Below you'll find net spin moment per atom and band gap on the k-point mesh for 9 crystals of space group P1. These are calculated values (r2SCAN, run in VASP 6.6.1). Before these calculations, the structures had been relaxed with PBE+U, which is another method. A gap below 0.1 eV counts as zero. The mean atomic mass column comes straight from the formula, not from the calculations.

```
crystal	net moment per atom (μB)	mean atomic mass (u)	gap on the k-point mesh (eV)
TlCoW2O8	0.334	63	0.73
Mg2MnFe2O5	0.000	30	1.09
NaLiCrO3	0.333	22	0.13
CdNi3O4	0.063	44	0.00
K2V2In2O7	0.308	40	0.00
SrTi2V2O9	0.143	31	0.32
SrCr2As2O8	0.615	36	1.12
Mn8CoNiO10	0.249	36	0.00
Ba5Cr3Co2O14	0.083	49	0.17
```

As far as this table goes, the net spin moment per atom doesn't follow the band gap on the k-point mesh in any consistent way.